## Calculated Young's modulus, minimum optical phonon frequency, bulk modulus and lattice parameter a of crystals of the NiAs type

We calculated the Young's modulus, minimum optical phonon frequency, bulk modulus and lattice parameter a of 11 crystals of the NiAs type with PBEsol. The calculations were run in VASP. The results are in the table.

| crystal | Young's modulus (GPa) | min. optical phonon at Γ (cm⁻¹) | bulk modulus (GPa) | a (Å) |
|---|---|---|---|---|
| LaP | 93.5 | 44.0 | 71.62 | 4.160 |
| ZnS | 39.5 | 65.7 | 98.09 | 3.567 |
| CoRh | 299.9 | 96.7 | 227.86 | 2.610 |
| TiN | 397.8 | 247.5 | 294.49 | 2.940 |
| PdBi | 72.3 | 91.8 | 105.73 | 4.263 |
| InAs | 65.7 | 73.7 | 69.62 | 3.953 |
| PtSb | 98.4 | 53.2 | 142.45 | 4.172 |
| CoAg | 151.3 | 61.4 | 156.91 | 2.670 |
| AuSn | 64.5 | 53.6 | 90.40 | 4.336 |
| AlRh | 198.9 | 98.6 | 189.08 | 2.848 |
| NbS | 281.6 | 155.3 | 199.73 | 3.251 |

The lattice parameter a is largest for AuSn, at 4.336 Å. It is smallest for CoRh, at 2.610 Å. In most cases, a higher Young's modulus goes with a smaller lattice parameter a. There may be exceptions. The trend does not hold for PdBi and ZnS. PdBi has a Young's modulus of 72.3 GPa and ZnS one of 39.5 GPa. Still, the lattice parameter a of PdBi is larger: 4.263 Å against 3.567 Å.